This table holds calculated volume per atom, density and density of states near the Fermi level for 9 crystals of space group P-6m2. The method is PBEsol, and the program is GPAW 26.7.0. Mean atomic mass comes straight from the formula, not from the calculations.

| crystal | mean atomic mass (u) | volume per atom (Å³) | density (g/cm³) | DOS within 0.2 eV of the Fermi level (states/eV per atom) |
|---|---|---|---|---|
| InCu5 | 72.1 | 13.42 | 8.919 | 0.3 |
| ZrVN2 | 42.5 | 10.04 | 7.040 | 0.5 |
| W2MoN3 | 84.3 | 10.02 | 13.961 | 0.5 |
| FeSbTe2S2 | 82.8 | 21.46 | 6.409 | 0.7 |
| TiNb4AlC2 | 58.8 | 14.53 | 6.722 | 0.8 |
| Ti2SiSn | 60.6 | 17.11 | 5.886 | 0.8 |
| Fe2GeP | 53.8 | 12.42 | 7.198 | 0.9 |
| Ru6WMo | 110.8 | 13.81 | 13.322 | 1.0 |
| Cr4GaTlC2 | 63.3 | 11.74 | 8.948 | 1.0 |

The density ranges from 5.886 g/cm³ for Ti2SiSn up to 13.961 g/cm³ for W2MoN3. Crystals with a higher density mostly have a smaller volume per atom. Compare Ru6WMo and ZrVN2. The density of Ru6WMo is higher, 13.322 g/cm³ against 7.040 g/cm³, but its volume per atom is larger: 13.81 Å³ against 10.04 Å³. Ru6WMo is denser than ZrVN2 despite its larger volume per atom. The whole effect comes from the mean atomic mass, 110.8 u for Ru6WMo and 42.5 u for ZrVN2, because density is that mass over the volume per atom.